We calculate the band gap and ionisation energy of 12 films that contain titanium with LDA, using Quantum ESPRESSO 7.5, and collect the results in the table below.

```
crystal	crystal structure	film	band gap (eV)	ionisation energy (eV)
TiSiO4(010)	Cmmm	9.4 Å	0.57	7.646
ZrTiO4(100)	I-4m2	3.9 Å	3.66	7.463
TiZnMoO6(010)	Cm	5.5 Å	2.14	7.455
Hf3TiO8(001)	Immm	10.0 Å	1.56	7.130
TiO2(001)	P4_2/mnm	5.8 Å	2.76	7.108
HfTiO4(100)	I-4m2	5.8 Å	2.57	6.910
Sc2TiSiO7(010)	Cm	8.6 Å	3.90	6.676
Sr2HfTiO6(100)	I4/m	11.1 Å	3.10	6.565
Sr2ZrTiO6(100)	I4/m	8.3 Å	3.02	6.404
MgTi2O5(001)	Cmcm	14.8 Å	2.28	6.354
SrTiO3(100)	I4/mcm	5.4 Å	3.25	5.842
Ti3O5(001)	Cmcm	4.9 Å	0.71	4.989
```

The band gap and the ionisation energy show no clear relation in this table. The ionisation energy ranges from 4.989 eV for Ti3O5(001) to 7.646 eV for TiSiO4(010).